### Calculated band gaps of crystals that contain cadmium

I've put the band gaps of 11 crystals that contain cadmium into the table below. The figures come from WC calculations run in Quantum ESPRESSO 7.5. Bear in mind that the structures were relaxed with a different method, PBEsol, before these runs. Just to be clear, the mean atomic masses are not computed results but are simply derived from the formulae.

<table>
<tr><th>crystal</th><th>structure</th><th>mean atomic mass (u)</th><th>band gap (eV)</th></tr>
<tr><td>CdAs2O6</td><td>P-31m</td><td>39.81</td><td>2.1</td></tr>
<tr><td>MgCdO2</td><td>P-4m2</td><td>42.18</td><td>0.9</td></tr>
<tr><td>ZnCdCu2O4</td><td>P4/mmm</td><td>46.11</td><td>0.0</td></tr>
<tr><td>ZnCdSn2O4</td><td>P4/mmm</td><td>59.90</td><td>0.0</td></tr>
<tr><td>K2CdHgCl6</td><td>P4/mmm</td><td>60.39</td><td>0.0</td></tr>
<tr><td>MgCd2SeS2</td><td>I-4m2</td><td>65.37</td><td>1.3</td></tr>
<tr><td>CdSe</td><td>wurtzite</td><td>95.69</td><td>0.5</td></tr>
<tr><td>CdHg3S4</td><td>P3m1</td><td>105.30</td><td>0.0</td></tr>
<tr><td>CdPb2SeS2</td><td>P-3m1</td><td>111.65</td><td>0.5</td></tr>
<tr><td>Cd4Te3Se</td><td>Cm</td><td>113.93</td><td>0.4</td></tr>
<tr><td>CdPb4SeS4</td><td>Cm</td><td>114.84</td><td>0.6</td></tr>
</table>

The mean atomic mass and the band gap seem to vary quite independently of each other in these crystals. Measured band gaps are usually larger than those calculated with WC.